**Crystals that contain tin: density, transverse speed of sound and shear modulus**

This table summarizes density, transverse speed of sound and shear modulus of 18 crystals that contain tin, as computed at the r2SCAN level with the unnamed code.

| crystal | density (g/cm³) | transverse speed of sound (km/s) | shear modulus (GPa) |
|---|---|---|---|
| CsSnCl3 (cubic perovskite) | 3.428 | 1.8 | 10.9 |
| Si3Sn (P3m1) | 3.586 | 3.8 | 52.2 |
| CsSnF3 (cubic perovskite) | 4.834 | 1.9 | 17.8 |
| Mg2SiSnO6 (R3) | 4.865 | 4.6 | 103.0 |
| TiSnO4 (I-4m2) | 5.059 | 3.2 | 51.3 |
| CdSnAsP (Cc) | 5.204 | 2.3 | 28.6 |
| Si3SnO8 (P2/m) | 5.211 | 5.8 | 174.1 |
| SiGe4Sn3 (P-43m) | 5.245 | 2.8 | 40.7 |
| Sn2CO6 (C2) | 5.327 | 1.8 | 17.5 |
| GeSn2Se4 (C2/m) | 5.693 | 1.8 | 18.4 |
| Sr4GeSnO8 (C2/m) | 5.741 | 3.6 | 76.3 |
| Ti3SnC (Pm-3m) | 6.020 | 2.0 | 23.1 |
| Cu2HgSnTeSeS2 (Cm) | 6.136 | 1.9 | 21.6 |
| Ba3Sn2O7 (I4/mmm) | 6.811 | 3.2 | 68.5 |
| Zr4Ni3PdSn4 (P-43m) | 7.898 | 3.1 | 75.0 |
| AgPdSn2 (P-3m1) | 8.704 | 1.6 | 22.3 |
| Cu3Pd3Sn2 (P-6m2) | 10.229 | 2.1 | 45.1 |
| CoIr2Sn3 (Cmmm) | 11.765 | 2.7 | 83.1 |

Crystals with a higher transverse speed of sound tend to have a higher shear modulus as well. An exception is Si3Sn, whose transverse speed of sound of 3.8 km/s exceeds that of CoIr2Sn3 (2.7 km/s), yet whose shear modulus (52.2 GPa) is lower than that of CoIr2Sn3 (83.1 GPa). Among the 4 crystals that contain silicon, the mean transverse speed of sound is 4.2 km/s. For all others it is 2.4 km/s.